**Lattice parameter a and minimum optical phonon frequency in crystals with the fluorite structure, computed values**

The table lists 16 crystals with the fluorite structure. For each one it gives the lattice parameter a and minimum optical phonon frequency. All values were calculated with PBEsol in the unnamed plane-wave code.

```
crystal   a (Å)  min. optical phonon at Γ (cm⁻¹)
HgSn2    6.9581                               73
SrCl2    6.9086                              141
ZrSe2    6.5078                              128
ZrS2     6.1883                              155
TiCl2    6.1179                              193
PtSi2    5.7576                              255
PdSi2    5.7521                              249
RuSi2    5.6274                              263
ThO2     5.5574                              281
NiSi2    5.3890                              310
CaH2     5.3649                              694
HfO2     5.0438                              236
LuH2     4.9580                              997
MgF2     4.9371                              252
NbH2     4.5181                             1120
TiH2     4.3760                             1162
```

As a rule, a larger lattice parameter a comes with a lower minimum optical phonon frequency. There may be exceptions. Not all crystals follow it. RuSi2 has a larger lattice parameter a than HfO2, 5.6274 Å versus 5.0438 Å. Its minimum optical phonon frequency, however, is higher: 263 cm⁻¹ versus 236 cm⁻¹. Going down a group gives this series: NiSi2 310 cm⁻¹, PdSi2 249 cm⁻¹, PtSi2 255 cm⁻¹. The minimum optical phonon frequency shows no steady rise or fall. The minimum optical phonon frequency spans from 73 cm⁻¹ for HgSn2 to 1162 cm⁻¹ for TiH2. Split the table into two groups. The 4 crystals that contain hydrogen have a mean minimum optical phonon frequency of 993 cm⁻¹. The rest have a mean of 211 cm⁻¹.